Distance to the site's neighbours and change in volume per atom of point defects in crystals that contain cadmium

In this experiment 10 point defects in crystals that contain cadmium were calculated with PBE in the unnamed code, and their distance to the site's neighbours and change in volume per atom are set out below.

```
crystal      crystal structure                      defect  mean distance to neighbours (Å)  change in volume (%)
ZnCdTe2                    R3m  Sb-doped, cell of 28 atoms                           3.0044                 1.954
Cd2TeSe                    R3m  Sb-doped, cell of 28 atoms                           2.9659                 1.427
Zn4Cd2Te3S3                 Cm  In-doped, cell of 36 atoms                           2.7335                 0.985
Zn3Cd2Te2S3                R3m                    16.7% In                           2.7667                 0.935
Cd3Hg2SeS4                 R3m                    12.5% In                           2.5451                 0.759
CdCuF4                  I4/mcm  Cr-doped, cell of 24 atoms                           1.9349                 0.472
Li2MgCdAg4                R-3m  In-doped, cell of 32 atoms                           2.8734                 0.193
Zn7CdS8                   P3m1                     12.5% P                           2.3994                 0.066
CdTe                  wurtzite  As-doped, cell of 36 atoms                           2.6252                −1.339
MgZnCdTe3                 P3m1   B-doped, cell of 24 atoms                           2.4298                −2.369
```

Of the crystals in the table, Sb-doped ZnCdTe2 has the largest distance to the site's neighbours, at 3.0044 Å, and Cr-doped CdCuF4 the smallest, at 1.9349 Å. Sorting the table by distance to the site's neighbours shows the change in volume per atom increasing for the most part.

The tendency fails for As-doped CdTe relative to Cr-doped CdCuF4: the distance to the site's neighbours is larger for As-doped CdTe (2.6252 Å, as against 1.9349 Å), whereas the change in volume per atom is smaller (−1.339 %, as against 0.472 %). For the 6 crystals that contain tellurium, the mean distance to the site's neighbours comes to 2.7542 Å. The remaining crystals average 2.4382 Å.